**Calculated formation energy, effective hole mass and mean nearest-neighbour distance for crystals that contain silicon**

So what's in the table: 9 crystals that contain silicon, with formation energy, effective hole mass and mean nearest-neighbour distance for each, worked out using r2SCAN in VASP.

| crystal | formation energy (eV/atom) | hole mass (mₑ) | mean nearest-neighbour distance (Å) |
|---|---|---|---|
| Si9Ge (R3m) | 0.005 | 0.21 | 2.357 |
| InSiP (R3m) | −0.184 | 0.24 | 2.422 |
| Ag3SiP7 (P2_1/m) | −0.064 | 0.55 | 2.276 |
| Si3SnO8 (C2/m) | −2.562 | 1.33 | 1.804 |
| SiGeSn2O8 (Cmmm) | −2.050 | 1.40 | 1.860 |
| SiGe2SnO8 (Cmmm) | −2.073 | 1.42 | 1.858 |
| Mg3ZnSi2Ge2N8 (P1) | −0.995 | 1.53 | 1.847 |
| TiSiO4 (Pmmm) | −3.030 | 1.97 | 1.834 |
| KGaSiO4 (P6_3) | −2.581 | 2.56 | 1.839 |

Of all the crystals listed, Si9Ge comes out with the highest formation energy, 0.005 eV/atom, while TiSiO4 has the lowest, −3.030 eV/atom. Roughly speaking, crystals with a larger mean nearest-neighbour distance tend to have a higher formation energy too. It doesn't hold for InSiP compared with Si9Ge. Its mean nearest-neighbour distance is larger (2.422 Å against 2.357 Å), yet its formation energy, at −0.184 eV/atom, is lower than that of Si9Ge, at 0.005 eV/atom.